Computed elastic constant C33, elastic constant C44, elastic constant C13 and maximum zone-centre phonon frequency without LO shift for a set of crystals of space group P4/mmm that contain gold

The following table reports calculated elastic constant C33, elastic constant C44, elastic constant C13 and maximum zone-centre phonon frequency without LO shift for 10 crystals of space group P4/mmm that contain gold, obtained with PET-OMat-S in UPET.

```json
[
  {"crystal": "Ni2AuSn", "C33 (GPa)": 171, "C44 (GPa)": 71, "C13 (GPa)": 131.2, "max. phonon at Γ, no LO shift (cm⁻¹)": 207},
  {"crystal": "Zn2CoAu", "C33 (GPa)": 159, "C44 (GPa)": 68, "C13 (GPa)": 119.6, "max. phonon at Γ, no LO shift (cm⁻¹)": 216},
  {"crystal": "V2FeAu", "C33 (GPa)": 205, "C44 (GPa)": 63, "C13 (GPa)": 138.4, "max. phonon at Γ, no LO shift (cm⁻¹)": 256},
  {"crystal": "Mg6AgAu", "C33 (GPa)": 57, "C44 (GPa)": 36, "C13 (GPa)": 43.8, "max. phonon at Γ, no LO shift (cm⁻¹)": 296},
  {"crystal": "K2FeAuH6", "C33 (GPa)": 40, "C44 (GPa)": 20, "C13 (GPa)": 16.6, "max. phonon at Γ, no LO shift (cm⁻¹)": 1598},
  {"crystal": "La2CuAu", "C33 (GPa)": 87, "C44 (GPa)": 18, "C13 (GPa)": 41.6, "max. phonon at Γ, no LO shift (cm⁻¹)": 108},
  {"crystal": "CsNaAu2", "C33 (GPa)": 46, "C44 (GPa)": 7, "C13 (GPa)": 7.2, "max. phonon at Γ, no LO shift (cm⁻¹)": 142},
  {"crystal": "CsKAu2", "C33 (GPa)": 15, "C44 (GPa)": 7, "C13 (GPa)": 9.9, "max. phonon at Γ, no LO shift (cm⁻¹)": 116},
  {"crystal": "CsRbAu2", "C33 (GPa)": 20, "C44 (GPa)": 7, "C13 (GPa)": 6.5, "max. phonon at Γ, no LO shift (cm⁻¹)": 80},
  {"crystal": "K2InAuI6", "C33 (GPa)": 30, "C44 (GPa)": 4, "C13 (GPa)": 12.8, "max. phonon at Γ, no LO shift (cm⁻¹)": 133}
]
```

A higher elastic constant C13 is, for most of the crystals, accompanied by a higher elastic constant C33. Comparing K2InAuI6 and CsNaAu2 shows a deviation from this behaviour, since K2InAuI6 combines a higher elastic constant C13 (12.8 GPa against 7.2 GPa) with an elastic constant C33 that is lower (30 GPa against 46 GPa). The 3 crystals that contain caesium have a mean elastic constant C33 of 27 GPa, compared with 107 GPa for the remaining crystals.